A computational survey of volume per atom and net spin moment per atom in crystals of space group P6_3/mmc

I calculated the volume per atom and net spin moment per atom of 19 crystals of space group P6_3/mmc with PBE+U in VASP and list the results in the table below. The mean atomic mass is taken from the formula of each crystal and does not come from the computations.

| crystal | volume per atom (Å³) | mean atomic mass (u) | net moment per atom (μB) |
|---|---|---|---|
| K3Eu2AuAs2 | 34.14 | 96 | 1.959 |
| Rb3Mg2NiF9 | 14.65 | 36 | 0.133 |
| Ba2SrMn3O9 | 12.53 | 45 | 0.000 |
| GdNi2Ge | 15.79 | 87 | 1.826 |
| Gd3Ni7B2 | 13.58 | 75 | 1.785 |
| Rb3Mn2ZnF9 | 16.17 | 40 | 0.000 |
| Gd2Ga3Cu | 19.54 | 98 | 2.519 |
| GdAl3B3 | 14.99 | 39 | 0.000 |
| EuPt4Sn4 | 22.64 | 156 | 0.774 |
| EuZn3Si3 | 21.05 | 62 | 1.031 |
| Cs3Mn2ZnF9 | 17.27 | 50 | 0.000 |
| Gd2FeNi3 | 16.13 | 91 | 1.948 |
| InFeCo2O5 | 12.36 | 41 | 0.000 |
| MnAlCu2O5 | 10.85 | 32 | 0.222 |
| Cs2KNi2F9 | 17.81 | 42 | 0.429 |
| TlNiO2 | 13.97 | 74 | 0.327 |
| K3VGe2O7 | 15.81 | 33 | 0.154 |
| KMnBO3 | 12.31 | 25 | 0.000 |
| Ba3Eu3Bi2C2 | 32.47 | 131 | 1.920 |

I observe a tendency for the volume per atom to increase along with the mean atomic mass, with some exceptions. An exception: Gd3Ni7B2 has a higher mean atomic mass than Rb3Mn2ZnF9 (75 u against 40 u), yet its volume per atom of 13.58 Å³ is smaller than the 16.17 Å³ of Rb3Mn2ZnF9. The tendency fails as well for Ba2SrMn3O9 against K3VGe2O7: the mean atomic mass is higher for Ba2SrMn3O9 (45 u vs. 33 u), but the volume per atom of Ba2SrMn3O9 is smaller (12.53 Å³ vs. 15.81 Å³). K3Eu2AuAs2 shows the largest volume per atom in the table, 34.14 Å³, while MnAlCu2O5 shows the smallest, 10.85 Å³. Among the crystals, 4 contain europium. Their mean volume per atom is 27.57 Å³, compared with 14.92 Å³ for the others.